We ran LDA calculations in FLEUR MaX-R8.1 for 9 crystals of space group R3m. The table shows the resulting band gap and effective hole mass. We did not relax the structures with the same method. The relaxation was done before, with rev-vdW-DF2. The column with mean atomic mass is not a result of the calculations. It follows directly from the formula.

```
crystal    mean atomic mass (u)  band gap (eV)  hole mass (mₑ)
GeBiSbTe4                130.54          0.334             0.1
HgPbS2                   117.98          0.714             0.9
HgSnS2                    95.86          0.298             0.8
ZnSnSeS                   73.78          0.784             0.4
SrSnS3                    60.50          0.299             1.2
InPO3                     38.76          0.791             0.9
AgPO3                     37.37          1.038             2.5
BAsN2                     28.44          1.367             1.4
BN                        12.41          3.907             0.9
```

Compare the mean atomic mass and band gap columns. Mostly, where the mean atomic mass is higher, the band gap is smaller. Not all crystals follow it. GeBiSbTe4 has a higher mean atomic mass than HgSnS2, 130.54 u versus 95.86 u. Its band gap, however, is larger: 0.334 eV versus 0.298 eV. The mean band gap is 0.524 eV for the 4 crystals that contain sulfur. It is 1.487 eV for the remaining crystals.